### Debye temperature, mean nearest-neighbour distance and minimum optical phonon frequency of crystals that contain oxygen

In this section we look at 16 crystals that contain oxygen, whose Debye temperature, mean nearest-neighbour distance and minimum optical phonon frequency were calculated with SevenNet-l3i5 in SevenNet and are given in the table below.

| crystal | structure | elastic Debye temperature (K) | mean nearest-neighbour distance (Å) | min. optical phonon at Γ (cm⁻¹) |
|---|---|---|---|---|
| Mg5Zn2O7 | Immm | 687 | 2.131 | 108 |
| ZnSi2O5 | Cmcm | 645 | 1.741 | 96 |
| YTiTa2O8 | C2 | 370 | 1.969 | 90 |
| ZrHfNb2O8 | C222 | 302 | 2.064 | 81 |
| Ba2HfNbO6 | P4/mmm | 453 | 2.256 | 78 |
| Ba2ZrNbO6 | P4/mmm | 474 | 2.256 | 73 |
| TiTaNb2O8 | Pm | 495 | 1.975 | 73 |
| La2FeSiO6 | P-1 | 351 | 1.965 | 52 |
| CdCoO3 | C2/c | 243 | 1.909 | 46 |
| Hf2In2O7 | C2/m | 277 | 2.004 | 44 |
| ScZn2InO5 | P6_3/mmc | 431 | 2.023 | 39 |
| SrCaZr2O6 | Imm2 | 532 | 2.177 | 23 |
| MgGeO2 | R-3m | 521 | 2.202 | -79 |
| ZrTi2Pb3O9 | P-3m1 | 412 | 2.109 | -132 |
| La2AlFeO6 | Fm-3m | 537 | 2.065 | -186 |
| W2MoO9 | P-3m1 | 595 | 1.928 | -197 |

Of the crystals in the table, Mg5Zn2O7 has the highest minimum optical phonon frequency, 108 cm⁻¹, and W2MoO9 the lowest, -197 cm⁻¹. Within this set of crystals, the mean nearest-neighbour distance and the minimum optical phonon frequency vary without any clear connection between them. When we look at the phonon frequencies listed in the table, any negative value stands for an imaginary frequency, which means the crystal is not stable in the structure given here.